Calculations with PBEsol in VASP 6.6.1 were performed for 13 crystals that contain tin, and the resulting formation energy and density are collected in the table below.

```
crystal	formation energy (eV/atom)	density (g/cm³)
Ni6Sn2BiSb (Pmm2)	-0.13	9.834
NaSn2 (I4/mmm)	-0.13	5.351
KSnI2Br (P4/mmm)	-1.09	3.817
Si3Sn2C (I-4m2)	0.55	4.600
HfWSi4Sn2O16 (P-4m2)	-2.44	6.228
Si2GeSn3 (P3m1)	0.10	4.894
Be2SiSnSb2As2 (P1)	-0.03	5.038
Ti2Fe4SnC (P4/mmm)	0.14	8.162
AuRhSn2 (P-3m1)	-0.37	10.987
MgSn3S4 (Pm-3m)	-0.64	4.716
ZnHgSnSeS3 (P1)	-0.41	5.417
Ag12Sn3Sb (Pmm2)	-0.04	10.071
SnPb4TeS4 (R3m)	-0.49	7.491
```

The highest formation energy in the table is found for Si3Sn2C (0.55 eV/atom), the lowest for HfWSi4Sn2O16 (−2.44 eV/atom). The density and the formation energy do not appear to be related in any clear way here.